Calculated band gap, lattice parameter a and formation energy of crystals of space group P312

For 7 crystals of space group P312, the band gap, lattice parameter a and formation energy were calculated with PBE+D3(BJ). The calculations were run in VASP 6.6.1, and the results are collected in the table.

```
crystal    band gap (eV)   a (Å)  formation energy (eV/atom)
BiSbI6               1.8  7.4420                      -0.724
GePbI6               0.0  7.2038                      -0.588
GePbCl6              2.1  6.8286                      -0.989
GePbBr6              0.9  7.0836                      -0.814
ZrHfCl6              0.0  6.0385                      -1.788
TaVSnS6              0.0  6.0984                      -0.793
ZrHfTaSe6            0.0  6.2662                      -1.135
```

Of all crystals in the table, ZrHfCl6 has the smallest lattice parameter a (6.0385 Å) and BiSbI6 the largest (7.4420 Å). When the crystals are compared by lattice parameter a, those with the larger values are mostly found to have a higher formation energy too. An exception is found for GePbCl6 and TaVSnS6: the lattice parameter a of GePbCl6 is larger (6.8286 Å against 6.0984 Å), yet its formation energy is lower (-0.989 eV/atom against -0.793 eV/atom). Down the group, the lattice parameter a is found to increase at each step (GePbCl6 6.8286 Å, GePbBr6 7.0836 Å, GePbI6 7.2038 Å).

Band gaps from PBE+D3(BJ) are, as a rule, smaller than those obtained in measurements.